## Crystals of space group P-1: calculated band gaps

We calculated the band gaps of 6 crystals of space group P-1 with LDA in GPAW, and the table collects the results. All structures were taken after a relaxation with r2SCAN+rVV10. The mean atomic mass was obtained from the chemical formula rather than from the calculations.

| crystal | mean atomic mass (u) | band gap (eV) |
|---|---|---|
| MnSb2F12 | 35 | 1.34 |
| NiSb2F12 | 35 | 1.01 |
| Ge4Se3S | 70 | 0.84 |
| ReTe2Cl12 | 58 | 0.36 |
| H2SeC6S2I2 | 36 | 0.00 |
| CrSb2F12 | 35 | 0.00 |

In this table, the band gap and the mean atomic mass show no clear relation. Measured band gaps are usually larger than those obtained with LDA.